## Silicon-doped crystals: change in volume per atom, substitution energy and distance to the site's neighbours

For 8 silicon-doped crystals, the table gives the change in volume per atom, substitution energy and distance to the site's neighbours, as calculated with r2SCAN in the unnamed code.

| crystal | crystal structure | defect | change in volume (%) | substitution energy (eV) | mean distance to neighbours (Å) |
|---|---|---|---|---|---|
| GaIn2SbAs2 | P3m1 | Si-doped, cell of 36 atoms | 0.2 | 1.6 | 2.524 |
| CaC2 | C2/m | Si-doped, cell of 72 atoms | 1.1 | 2.5 | 1.674 |
| ZnS | P6_3mc | Si-doped, cell of 48 atoms | 0.6 | 4.8 | 2.408 |
| In8As5N3 | I-4m2 | Si-doped, cell of 32 atoms | -0.2 | 1.6 | 2.579 |
| Ca3Zn2Cu2P4 | P-3m1 | Si-doped, cell of 33 atoms | 0.9 | 1.7 | 2.330 |
| Ga3InCu4O8 | P2/m | Si-doped, cell of 32 atoms | -0.3 | 0.3 | 1.847 |
| AlFeCo2 | Heusler | Si-doped, cell of 32 atoms | -0.5 | -0.4 | 2.404 |
| Ti8C5 | R-3m | Si-doped, cell of 26 atoms | 3.8 | 4.0 | 2.315 |

The highest substitution energy belongs to Si-doped ZnS, at 4.8 eV. The lowest belongs to Si-doped AlFeCo2, at -0.4 eV. The substitution energy tends to be higher where the change in volume per atom is larger. This does not hold for Si-doped CaC2 and Si-doped ZnS. The change in volume per atom of Si-doped CaC2, 1.1 %, exceeds the 0.6 % of Si-doped ZnS, but the substitution energy of Si-doped CaC2 is lower: 2.5 eV against 4.8 eV. Each defect is neutral, and any atom added or removed is exchanged with its pure element.